# Maximum zone-centre phonon frequency without LO shift and formation energy of crystals that contain niobium

This table holds calculated maximum zone-centre phonon frequency without LO shift and formation energy for 6 crystals that contain niobium. The method was r2SCAN, and the program VASP. The mean atomic mass requires no calculation of the kind described here. It is fixed by the formula.

| crystal | max. phonon at Γ, no LO shift (cm⁻¹) | mean atomic mass (u) | formation energy (eV/atom) |
|---|---|---|---|
| TiTaNb2C4 (P2/m) | 715.74 | 57.83 | -0.826 |
| NbC (P6_3/mmc) | 671.89 | 52.46 | -0.629 |
| Nb2SnC (P6_3/mmc) | 621.17 | 79.13 | -0.519 |
| TiNbRu2 (Heusler) | 216.64 | 85.73 | -0.542 |
| ScNbO4 (P-4m2) | 665.95 | 33.64 | -3.271 |
| NbN (zinc blende) | 407.68 | 53.46 | -0.910 |

The data show that a higher formation energy is usually found alongside a higher mean atomic mass. Against the tendency, TiTaNb2C4 shows a higher mean atomic mass than NbC (57.83 u against 52.46 u) together with a lower formation energy (-0.826 eV/atom against -0.629 eV/atom).

The mean formation energy is -0.658 eV/atom among the 3 crystals that contain carbon and -1.574 eV/atom among the remainder. The highest formation energy in the table is that of Nb2SnC, at -0.519 eV/atom, and the lowest is that of ScNbO4, at -3.271 eV/atom.